**Crystals of three elements: elastic constant C11, mean nearest-neighbour distance, bulk modulus and shear modulus**

The table below lists the elastic constant C11, mean nearest-neighbour distance, bulk modulus and shear modulus of 8 crystals of three elements, all calculated with BLYP in VASP 6.6.1.

| crystal | structure | C11 (GPa) | mean nearest-neighbour distance (Å) | bulk modulus (GPa) | shear modulus (GPa) |
|---|---|---|---|---|---|
| LiZnP | half-Heusler | 111.5 | 2.54 | 54.73 | 44.5 |
| V2FeMo | Heusler | 387.3 | 2.60 | 206.70 | 89.9 |
| V2FeW | Heusler | 387.5 | 2.61 | 214.92 | 92.7 |
| BaZrO3 | cubic perovskite | 269.3 | 2.32 | 141.27 | 87.4 |
| TiNbAl2 | P4/mmm | 222.5 | 2.87 | 116.94 | 56.1 |
| BaTaO3 | cubic perovskite | 311.5 | 2.26 | 165.98 | 87.3 |
| BaTiO3 | cubic perovskite | 259.6 | 2.21 | 153.09 | 98.9 |
| LiZnAs | half-Heusler | 89.5 | 2.64 | 46.27 | 34.8 |

Of the crystals in the table, V2FeW has the highest bulk modulus, 214.92 GPa, and LiZnAs the lowest, 46.27 GPa. As a rule, the elastic constant C11 and the bulk modulus rise together here, although the rule need not hold for every pair. A case that runs against it is BaZrO3, whose elastic constant C11 of 269.3 GPa exceeds the 259.6 GPa of BaTiO3, while its bulk modulus of 141.27 GPa is lower than the value for BaTiO3, 153.09 GPa.